We consider 12 antimony-doped crystals. Their density of states near the Fermi level and substitution energy were computed in VASP 6.6.1 at the PBE+D3(BJ) level and are listed below.

| crystal | crystal structure | defect | DOS within 0.4 eV of the Fermi level (states/eV per atom) | substitution energy (eV) |
|---|---|---|---|---|
| Hf3ReS8 | P-6m2 | Sb-doped, cell of 36 atoms | 0.31 | 4.63 |
| ZrHfTiSe6 | P3m1 | Sb-doped, cell of 36 atoms | 0.27 | 4.11 |
| HfTiSe4 | P-3m1 | Sb-doped, cell of 24 atoms | 0.24 | 2.96 |
| TaMoS4 | P-3m1 | Sb-doped, cell of 36 atoms | 0.29 | 2.12 |
| NbMoS4 | Pmma | Sb-doped, cell of 24 atoms | 0.39 | 4.91 |
| PtTeSe | P3m1 | Sb-doped, cell of 27 atoms | 0.31 | -0.14 |
| Hf2NbTe4S2 | P3m1 | Sb-doped, cell of 36 atoms | 0.47 | 2.61 |
| WMoS2O2 | P-6m2 | Sb-doped, −1% biaxial strain in the (0001) plane, cell of 24 atoms | 0.29 | 4.80 |
| PtSeS | C2/m | Sb-doped, cell of 36 atoms | 0.21 | 0.08 |
| NbWMo2S8 | P3m1 | Sb-doped, cell of 36 atoms | 0.27 | 4.88 |
| Bi8TeSe3 | P3m1 | Sb-doped, cell of 48 atoms | 0.44 | -0.04 |
| TiPdMoS6 | Cm | Sb-doped, cell of 45 atoms | 0.30 | 0.81 |

Here the substitution energy does not follow the density of states near the Fermi level in any clear way. Of the crystals listed, 3 contain tellurium. Their mean density of states near the Fermi level is 0.41 states/eV per atom. The mean for the remainder is 0.29 states/eV per atom. Here the defects carry no charge. Their energies are referenced to the pure elements, with which atoms are exchanged.